This table lists the mean nearest-neighbour distance and density of states near the Fermi level of 12 films with (010) faces that contain copper. All values were calculated with PBEsol in the unnamed code.

```
crystal	crystal structure	film	mean nearest-neighbour distance (Å)	DOS within 0.2 eV of the Fermi level (states/eV per atom)
Al5FeCu4(010)	C2/m	8.0 Å	2.449	0.5
CuAuSn8(010)	C222	11.6 Å	2.734	0.5
MgAl2Cu2(010)	–	9 Å, Mg at the surface	2.544	0.4
FeCoCu(010)	–	8 Å, Cu at the surface	2.378	0.8
Al2InCu2(010)	–	9 Å, In at the surface	2.546	0.4
Al5Ni2Cu3(010)	Cm	6.0 Å	2.421	0.5
Al2Cu2Sn(010)	–	9 Å, Sn at the surface	2.551	0.4
Al2Ni3Cu4(010)	–	11 Å, Al at the surface	2.421	0.5
Co2CuAg(010)	Cm	6.5 Å	2.395	1.0
CoCu5Pt(010)	Cm	5.2 Å	2.396	0.7
Cu2GeTe3(010)	Imm2	12.6 Å	2.509	0.2
Al5Cu4Ag(010)	Cm	8.2 Å	2.483	0.3
```

Start with the extremes. CuAuSn8(010) has the largest mean nearest-neighbour distance in the table, at 2.734 Å. FeCoCu(010) has the smallest, at 2.378 Å. Now compare density of states near the Fermi level and mean nearest-neighbour distance. Crystals with a higher density of states near the Fermi level mostly have a smaller mean nearest-neighbour distance. This is a tendency, not a strict rule. Not every pair follows the trend. For CuAuSn8(010) the density of states near the Fermi level is 0.5 states/eV per atom and the mean nearest-neighbour distance is 2.734 Å. For Al5Cu4Ag(010) they are 0.3 states/eV per atom and 2.483 Å. So CuAuSn8(010) has the higher density of states near the Fermi level, but its mean nearest-neighbour distance is larger.